The maximum atomic spin moment and density of states near the Fermi level of 12 crystals that contain cobalt were calculated with LDA, using the unnamed code, and are collected in the table. All structures were first relaxed using PBEsol. Unlike the other columns, the mean atomic mass comes directly from the formula.

```
crystal      structure  max. spin moment of an atom (μB)  mean atomic mass (u)  DOS within 0.2 eV of the Fermi level (states/eV per atom)
HfCoNiSi2        I-4m2                             0.000                 70.46                                                        0.8
MnCoNi6           R-3m                             2.846                 58.25                                                        1.5
Fe3CoNi3          Imm2                             2.461                 57.51                                                        1.2
FeCoNiPt          Pmmm                             2.791                 92.14                                                        0.8
Fe2Co3Au3         P4mm                             2.830                109.92                                                        0.8
Fe3CoPd3          I4mm                             2.758                 77.96                                                        0.9
Fe2Co3Ni3         P4mm                             2.611                 58.07                                                        0.9
TaCo2      cubic Laves                             0.222                 99.61                                                        1.5
Fe2Co3Cu3         P4mm                             2.551                 59.89                                                        0.8
Fe2Co3Ag3         P4mm                             2.786                 76.51                                                        0.8
Al2CoIr         P4/mmm                             0.000                 76.28                                                        0.4
Co3Rh2Ir            Cm                             1.527                 95.81                                                        1.4
```

The maximum atomic spin moment increases steadily down the group in Fe2Co3Cu3 2.551 μB, Fe2Co3Ag3 2.786 μB, Fe2Co3Au3 2.830 μB. The maximum atomic spin moment and the density of states near the Fermi level appear unrelated for these crystals. MnCoNi6 and Fe2Co3Au3 have nearly the same maximum atomic spin moment (2.846 μB and 2.830 μB) but clearly different densities of states near the Fermi level (1.5 states/eV per atom and 0.8 states/eV per atom).